All the values in the table below come from calculations, not measurements: r2SCAN in the unnamed plane-wave code was used to work out the density and volume per atom of 12 crystals of space group Cmmm.

```
crystal,density (g/cm³),volume per atom (Å³)
ZrTiSi2,4.984,16.264
AgW2,16.354,16.095
VRu2WO8,7.489,10.439
V2ZnAl5,4.359,14.390
Ba3Ni,3.961,49.331
GaAlN2,4.559,11.358
Al3Au5,13.466,16.429
CuAu3,16.727,16.242
ThYNi4B4C2,7.742,11.134
CdCo6Cu2Si3,8.395,11.166
Ta5B6,13.758,10.639
Zr3TiN4,6.836,11.464
```

The largest volume per atom in this table is that of Ba3Ni, 49.331 Å³, while the smallest is that of VRu2WO8, 10.439 Å³. Knowing the density of a crystal in this table tells us little about its volume per atom. To find the density, divide the mean atomic mass by the volume per atom. If the mass is in u and the volume in Å³, multiply the result by 1.6605 to convert it to g/cm³.